**Crystals of two elements: Fermi velocity and density of states near the Fermi level**

The table lists Fermi velocity and density of states near the Fermi level for 7 crystals of two elements, calculated with r2SCAN+SOC in VASP.

```
crystal           mean Fermi velocity (×10⁵ m/s)  DOS within 0.2 eV of the Fermi level (states/eV per atom)
NbTe (NiAs type)                           4.531                                                      0.694
ZrN (rock salt)                           10.426                                                      0.322
NbS (NiAs type)                            5.419                                                      0.660
NbSe (NiAs type)                           4.904                                                      0.728
Li3Au (Fm-3m)                              7.566                                                      0.289
YSe (rock salt)                            8.527                                                      0.493
Li3Pt (Fm-3m)                              6.689                                                      0.298
```

No crystal here exceeds the density of states near the Fermi level of NbSe, which is 0.728 states/eV per atom, and none falls below that of Li3Au, which is 0.289 states/eV per atom. In most pairs, the crystal with the higher density of states near the Fermi level has the lower Fermi velocity. The tendency does not hold for ZrN and Li3Au. The density of states near the Fermi level of ZrN is higher, at 0.322 states/eV per atom against 0.289 states/eV per atom, but its Fermi velocity is higher: 10.426 ×10⁵ m/s against 7.566 ×10⁵ m/s. We find a further exception in YSe and Li3Pt. Here YSe has the higher density of states near the Fermi level, 0.493 states/eV per atom versus 0.298 states/eV per atom, while its Fermi velocity of 8.527 ×10⁵ m/s is higher than the value of 6.689 ×10⁵ m/s for Li3Pt. Replacing one element by its heavier group neighbours, as in NbS 0.660 states/eV per atom, NbSe 0.728 states/eV per atom, NbTe 0.694 states/eV per atom, moves the density of states near the Fermi level in both directions.